# Calculated density and mean nearest-neighbour distance of crystals that contain molybdenum

The table below lists the density and mean nearest-neighbour distance of 12 crystals that contain molybdenum, as calculated with PBEsol in the unnamed plane-wave code. The column of mean atomic mass is given for reference and follows from the formula alone.

```
crystal,structure,mean atomic mass (u),density (g/cm³),mean nearest-neighbour distance (Å)
TaWMo2Si4Ge4,Imm2,79.96,9.263,2.64
WMo,P4/mmm,139.90,14.983,2.72
WMo,CsCl type,139.90,14.993,2.72
W7MoN8,Imm2,93.43,15.583,2.15
Pd2Mo,Immm,102.93,11.768,2.71
MoN,P6_3/mmc,54.98,9.306,2.15
ReMoB2,P2/c,75.95,12.572,2.07
Nb5MoN6,P-31m,53.71,8.519,2.20
ZrCrMoN3,Imm2,46.87,7.720,1.95
FeMo,CsCl type,75.90,9.639,2.57
Mo2Si,P-62m,73.33,8.492,2.52
MoB,I4_1/amd,53.38,8.726,2.08
```

In general, the mean nearest-neighbour distance is larger where the mean atomic mass is higher. This does not hold for ReMoB2 compared with Nb5MoN6. With a higher mean atomic mass, 75.95 u versus 53.71 u, ReMoB2 nonetheless has a smaller mean nearest-neighbour distance, 2.07 Å versus 2.20 Å. The mean atomic mass hardly distinguishes ReMoB2 from FeMo, at 75.95 u and 75.90 u, whereas their mean nearest-neighbour distances differ markedly, 2.07 Å against 2.57 Å.